This table covers 7 crystals of space group Pmm2 that contain nitrogen. Their minimum optical phonon frequency and volume per atom were obtained from calculations with GFN1-xTB in tblite.

| crystal | min. optical phonon at Γ (cm⁻¹) | volume per atom (Å³) |
|---|---|---|
| AlB7P4N4 | -261.56 | 12.7 |
| GaB7P4N4 | -251.34 | 12.8 |
| InB7P4N4 | -230.64 | 12.5 |
| B3SbN4 | -127.40 | 13.4 |
| GaIn3As3N | -27.58 | 23.1 |
| Al3Ga3As5N | 39.14 | 20.7 |
| Al3Ga3P5N | 62.87 | 20.3 |

Among the crystals listed, Al3Ga3P5N has the highest minimum optical phonon frequency, at 62.87 cm⁻¹, and AlB7P4N4 the lowest minimum optical phonon frequency, at -261.56 cm⁻¹. A larger volume per atom tends to go with a higher minimum optical phonon frequency, although not in every case. GaIn3As3N has a larger volume per atom than Al3Ga3P5N (23.1 Å³ against 20.3 Å³), yet its minimum optical phonon frequency is lower, at -27.58 cm⁻¹ against 62.87 cm⁻¹. A mean minimum optical phonon frequency of -217.74 cm⁻¹ applies to the 4 crystals that contain boron, while the rest average 24.81 cm⁻¹. In the series AlB7P4N4 -261.56 cm⁻¹, GaB7P4N4 -251.34 cm⁻¹, InB7P4N4 -230.64 cm⁻¹, where one element moves down its group of the periodic table, the minimum optical phonon frequency rises at each step.

A negative entry in the phonon table stands for an imaginary frequency. Such a frequency means that the structure, in this form, is not stable.